Calculated mean nearest-neighbour distance and surface energy of films with (11-20) faces that contain silver

We report here the mean nearest-neighbour distance and surface energy of 6 films with (11-20) faces that contain silver. Each value comes from an EAM calculation run in LAMMPS.

```
crystal         crystal structure   film  mean nearest-neighbour distance (Å)  surface energy (J/m²)
Ag(11-20)                    R-3m  7.2 Å                                2.807                   1.08
CoCu2Ag(11-20)              P-6m2  6.5 Å                                2.511                   1.44
Al2NiAg(11-20)                R3m  7.1 Å                                2.616                   1.18
Al2CuAg(11-20)                R3m  5.8 Å                                2.630                   1.21
AlAg(11-20)               WC type  7.4 Å                                2.757                   1.12
CuAg(11-20)                  P3m1  4.1 Å                                2.562                   1.17
```

There is a general tendency for the mean nearest-neighbour distance to be smaller in crystals whose surface energy is higher. Not every pair follows the rule. For Al2CuAg(11-20) the surface energy is 1.21 J/m² and for CuAg(11-20) it is 1.17 J/m², yet the mean nearest-neighbour distance of Al2CuAg(11-20) (2.630 Å) is larger than that of CuAg(11-20) (2.562 Å). At the upper end of the surface energy column stands CoCu2Ag(11-20) with 1.44 J/m². At the lower end stands Ag(11-20) with 1.08 J/m². If the table is split into the 3 crystals that contain copper and the remainder, the mean surface energy is 1.27 J/m² in the first group and 1.13 J/m² in the second.